For 8 crystals of space group P-6m2 that contain silver, the mean nearest-neighbour distance and density were calculated with PET-MAD-S 1.6 in UPET 0.3.1, and the results are collected below. The column with the mean atomic mass comes from the formula of each crystal, not from the calculations.

```
crystal,mean nearest-neighbour distance (Å),mean atomic mass (u),density (g/cm³)
CdAg,2.922,110.1,9.60
Ag6BiSb,2.799,122.2,9.29
InAg4Ge,2.778,103.2,9.23
InAg2Sn,2.961,112.3,8.74
GaAg2Sn,2.841,101.0,8.53
BaAgBi,3.136,151.4,7.45
Al5CuAg4,2.732,63.0,6.57
Li2NbAgO4,2.003,34.8,4.45
```

On the whole, the mean atomic mass is higher where the mean nearest-neighbour distance is larger, although the rule is not strict. One exception is CdAg, which has a larger mean nearest-neighbour distance than Ag6BiSb (2.922 Å against 2.799 Å) but a lower mean atomic mass (110.1 u against 122.2 u).